**Table of crystals with the wurtzite structure with computed minimum direct gap and lattice parameter a**

For 10 crystals with the wurtzite structure, we calculated minimum direct gap and lattice parameter a with MS2 as implemented in GPAW, and the results are collected below. The mean atomic mass in the table is not a calculated result: it follows directly from the chemical formula.

```
crystal	mean atomic mass (u)	minimum direct gap (eV)	a (Å)
BN	12.4	9.1	2.5379
GaAs	72.3	0.8	4.0086
GaSb	95.7	0.3	4.3059
SiSn	73.4	0.6	4.2333
LiBr	43.4	5.7	4.1457
LiCl	21.2	6.8	3.8792
AlSb	74.4	1.5	4.3472
GaN	41.9	1.8	3.2276
BAs	42.9	2.7	3.3606
GaP	50.3	1.8	3.8732
```

As a rule, crystals with a larger lattice parameter a here also have a higher mean atomic mass, though not every pair follows it. Look at LiCl and BAs to see that the rule is not strict: LiCl has a larger lattice parameter a (3.8792 Å against 3.3606 Å), but a lower mean atomic mass (21.2 u against 42.9 u).